**Calculated values of formation energy and band gap for crystals that contain chlorine**

The table lists the formation energy and band gap of 11 crystals that contain chlorine, calculated with PBEsol in GPAW.

| crystal | structure | formation energy (eV/atom) | band gap (eV) |
|---|---|---|---|
| Rb5Br2Cl3 | Immm | −1.9427 | 4.4 |
| Cs2Mg2I3Br2Cl | Pm | −1.6844 | 3.5 |
| CsKSnCl6 | P4/nmm | −1.5763 | 2.5 |
| Cs4Sn4BrCl11 | Pm | −1.4881 | 2.9 |
| CsKSn2Cl6 | P4/mmm | −1.4502 | 0.5 |
| Rb4PdPtCl8 | I4/mmm | −1.4234 | 1.6 |
| CsInBrCl | P4mm | −1.3161 | 2.5 |
| CsTlSn2Cl6 | P4/mmm | −1.2309 | 0.5 |
| CsTlGe2Cl6 | P4/mmm | −1.1587 | 0.5 |
| KAuCl2 | Amm2 | −0.8585 | 0.0 |
| Cu4NCl | P-43m | 0.3368 | 0.8 |

Where the band gap is larger, the formation energy is usually lower. Compared with CsKSn2Cl6, CsInBrCl has a larger band gap (2.5 eV against 0.5 eV) but a higher formation energy (−1.3161 eV/atom against −1.4502 eV/atom), contrary to the trend.

Cu4NCl and CsTlSn2Cl6 likewise do not follow the tendency. The band gap is larger for Cu4NCl (0.8 eV) than for CsTlSn2Cl6 (0.5 eV), whereas the formation energy is higher for Cu4NCl (0.3368 eV/atom) than for CsTlSn2Cl6 (−1.2309 eV/atom). The highest formation energy in the set belongs to Cu4NCl, at 0.3368 eV/atom, while Rb5Br2Cl3 has the lowest formation energy, at −1.9427 eV/atom. The 4 crystals that contain bromine have a mean formation energy of −1.6078 eV/atom, compared with −1.0516 eV/atom for the others.

Measured band gaps are usually larger than those calculated with PBEsol. Some of these crystals exist only on paper, and calculations of this kind cannot show whether all of them can be made.